Every value in the table below is a calculated one: UPET was used with PET-OMat-S to obtain the distance to the site's neighbours and change in volume per atom of 11 point defects in crystals that contain germanium.

| crystal | crystal structure | defect | mean distance to neighbours (Å) | change in volume (%) |
|---|---|---|---|---|
| Pd2SiGe | P4mm | Ga-doped, cell of 32 atoms | 2.61 | -0.3 |
| TiGeO4 | Cmmm | V-doped, cell of 24 atoms | 1.96 | -0.5 |
| Si7Ge5 | R3 | Sb-doped, cell of 24 atoms | 2.62 | 2.1 |
| LiGeB4 | Pmmm | Pb-doped, cell of 24 atoms | 2.76 | 10.5 |
| Si9Ge7 | Pm | Al-doped, cell of 32 atoms | 2.45 | 0.9 |
| ZnAg2GeSe4 | I-4 | As-doped, cell of 32 atoms | 2.49 | -0.2 |
| Si3Ge | Pm | In-doped, cell of 24 atoms | 2.54 | 2.2 |
| Si4Ge2SnC3 | R3m | P-doped, cell of 30 atoms | 2.27 | -0.8 |
| Si7Ge | P-43m | 12.5% Ga | 2.39 | 0.2 |
| SiGe | zinc blende | Sb-doped, cell of 32 atoms | 2.60 | 1.6 |
| SiGe7 | Amm2 | Ga-doped, cell of 32 atoms | 2.48 | 0.0 |

At one end of the range is Pb-doped LiGeB4, whose distance to the site's neighbours is largest in the table at 2.76 Å, and at the other end is V-doped TiGeO4, whose distance to the site's neighbours is smallest, at 1.96 Å. A larger distance to the site's neighbours and a larger change in volume per atom tend to go together in these crystals, even if not every crystal fits the pattern. Look at Ga-doped Pd2SiGe and Al-doped Si9Ge7 to see that the rule is not strict: Ga-doped Pd2SiGe has a larger distance to the site's neighbours (2.61 Å against 2.45 Å), but a smaller change in volume per atom (-0.3 % against 0.9 %).